**Exercise on crystals of space group P2_1/c: Young's modulus, transverse speed of sound and band gap**

We start from 11 crystals of space group P2_1/c. For each of them the table gives the Young's modulus, transverse speed of sound and band gap, calculated at the PBEsol level with the unnamed plane-wave code.

| crystal | Young's modulus (GPa) | transverse speed of sound (km/s) | band gap (eV) |
|---|---|---|---|
| RbCOF3 | 15 | 1.4 | 6.339 |
| Ca2SiO4 | 112 | 3.7 | 4.804 |
| HfO2 | 258 | 3.1 | 3.967 |
| TiO2 | 261 | 4.7 | 2.248 |
| ZrS2 | 98 | 3.0 | 0.485 |
| BeCuN | 125 | 3.1 | 0.439 |
| CdP4 | 77 | 2.8 | 0.156 |
| ZnP4 | 95 | 3.3 | 0.000 |
| NiPtAs4 | 199 | 2.9 | 0.000 |
| Al4RuOs | 227 | 3.3 | 0.000 |
| BeInN | 127 | 3.0 | 0.000 |

Knowing the band gap of a crystal here tells us little about its Young's modulus. Averaged over the 4 crystals that contain oxygen, the band gap is 4.340 eV. For the remaining crystals the average is 0.154 eV.